Listed are 12 films with (110) faces that contain molybdenum together with their mean nearest-neighbour distance and surface energy. The values were calculated in LAMMPS with EAM.

```
crystal,crystal structure,film,mean nearest-neighbour distance (Å),surface energy (J/m²)
TaMo2(110),Fmmm,3.9 Å,2.6281,2.534
WMo4(110),I4/m,14.8 Å,2.7135,2.466
WMo6(110),C2/m,13.0 Å,2.6947,2.429
WMo(110),CsCl type,13.5 Å,2.7217,2.388
WMo3(110),P4/mmm,6.7 Å,2.7086,2.280
Ta3Co2Mo(110),Fmm2,8.5 Å,2.5601,2.246
TaWMo(110),I4mm,9.0 Å,2.7251,2.233
TiMo8(110),I4/mmm,13.3 Å,2.7179,2.206
Ta5CoMo4(110),P4/mmm,6.8 Å,2.6989,2.151
Ta3WMo2(110),P4/mmm,4.5 Å,2.7204,2.149
PdPt3Mo2(110),Pmm2,4.5 Å,2.6582,1.956
TiNiWMo(110),F-43m,4.4 Å,2.6040,1.912
```

With 2.7251 Å, TaWMo(110) shows the largest mean nearest-neighbour distance of the set, while Ta3Co2Mo(110), with 2.5601 Å, shows the smallest. No consistent relation between the mean nearest-neighbour distance and the surface energy can be seen in these data.